Table of work function, mean nearest-neighbour distance, net spin moment per atom and density of states near the Fermi level for films with (111) faces

The work function, mean nearest-neighbour distance, net spin moment per atom and density of states near the Fermi level in this table come from PBEsol calculations in GPAW 26.7.0 and cover 12 films with (111) faces.

```
crystal         crystal structure                     film  work function (eV)  mean nearest-neighbour distance (Å)  net moment per atom (μB)  DOS within 0.2 eV of the Fermi level (states/eV per atom)
CoRu(111)                       –   8 Å, Ru at the surface               5.320                                 2.45                     0.541                                                      1.543
FeAg(111)                       –   9 Å, Fe at the surface               4.436                                 2.71                     1.524                                                      1.345
AlNi3(111)             Cu3Au type                    4.1 Å               4.955                                 2.42                     0.248                                                      1.221
Fe3Os3Ge2(111)                  –   8 Å, Os at the surface               4.790                                 2.51                     0.846                                                      1.180
CoCu(111)                       –   8 Å, Co at the surface               5.325                                 2.50                     0.800                                                      1.085
Fe3Pt3Ge2(111)                  –   8 Å, Pt at the surface               5.024                                 2.50                     0.891                                                      0.669
Fe(111)                       bcc                    5.6 Å               4.120                                 2.36                     2.404                                                      1.557
FeCu(111)                       –   8 Å, Fe at the surface               5.269                                 2.52                     1.293                                                      1.006
CoPt(111)                       –   8 Å, Pt at the surface               5.435                                 2.43                     0.965                                                      0.919
Fe2Mo7(111)                     –   8 Å, Fe at the surface               4.400                                 2.50                     0.474                                                      0.732
LaMgTi2(111)                    –   9 Å, Ti at the surface               3.418                                 2.94                     0.699                                                      1.411
ZrTi(111)                       –  10 Å, Ti at the surface               3.944                                 2.88                     0.524                                                      1.606
```

Net spin moment per atom ranges from 0.248 μB for AlNi3(111) up to 2.404 μB for Fe(111). Between work function and net spin moment per atom there is no clear pattern in this table. FeAg(111) and Fe2Mo7(111) have nearly the same work function (4.436 eV and 4.400 eV), but clearly different net spin moments per atom (1.524 μB and 0.474 μB). For the crystals that contain iron, 6 in all, the net spin moment per atom averages 1.239 μB. For the remaining ones it averages 0.629 μB.